## Densities of states near the Fermi level for a set of crystals that contain niobium

This table lists the densities of states near the Fermi level of 15 crystals that contain niobium, which I calculated with LDA in FLEUR. All structures come from an earlier relaxation with PBEsol, and I used them as they were. Unlike the other columns, the mean atomic mass needs no calculation beyond the formula.

<table>
<tr><th>crystal</th><th>DOS within 0.2 eV of the Fermi level (states/eV per atom)</th><th>mean atomic mass (u)</th></tr>
<tr><td>Sr2TiNbO6 (P4/mmm)</td><td>0.19</td><td>41.2</td></tr>
<tr><td>TaNbC2 (P-3m1)</td><td>0.46</td><td>74.5</td></tr>
<tr><td>Zr3NbN4 (Pm-3m)</td><td>0.40</td><td>52.8</td></tr>
<tr><td>NbW3CN3 (P3m1)</td><td>0.39</td><td>87.3</td></tr>
<tr><td>CaNb2PbO6 (P4/mmm)</td><td>0.33</td><td>52.9</td></tr>
<tr><td>Hf2Nb2CrN5 (I4/mmm)</td><td>0.45</td><td>66.5</td></tr>
<tr><td>ZrHfNb2N4 (P-6m2)</td><td>0.37</td><td>63.9</td></tr>
<tr><td>TaNbRu2 (P4/mmm)</td><td>1.09</td><td>119.0</td></tr>
<tr><td>Nb3Ge (Cu3Au type)</td><td>0.89</td><td>87.8</td></tr>
<tr><td>Zr4NbN5 (I4/mmm)</td><td>0.35</td><td>52.8</td></tr>
<tr><td>NbMo2 (Fmmm)</td><td>0.53</td><td>94.9</td></tr>
<tr><td>Nb2VN3 (P-6m2)</td><td>0.15</td><td>46.5</td></tr>
<tr><td>NbAg2Rh (P4/mmm)</td><td>1.02</td><td>102.9</td></tr>
<tr><td>TaNbRuW (F-43m)</td><td>0.58</td><td>139.7</td></tr>
<tr><td>NbRu (R-3m)</td><td>1.24</td><td>97.0</td></tr>
</table>

Crystals with a higher density of states near the Fermi level mostly have a higher mean atomic mass as well. Against this tendency, the mean atomic mass of NbRu (97.0 u) is lower than that of TaNbRuW (139.7 u), although NbRu has a higher density of states near the Fermi level (1.24 states/eV per atom against 0.58 states/eV per atom). I find the highest density of states near the Fermi level for NbRu (1.24 states/eV per atom) and the lowest density of states near the Fermi level for Nb2VN3 (0.15 states/eV per atom).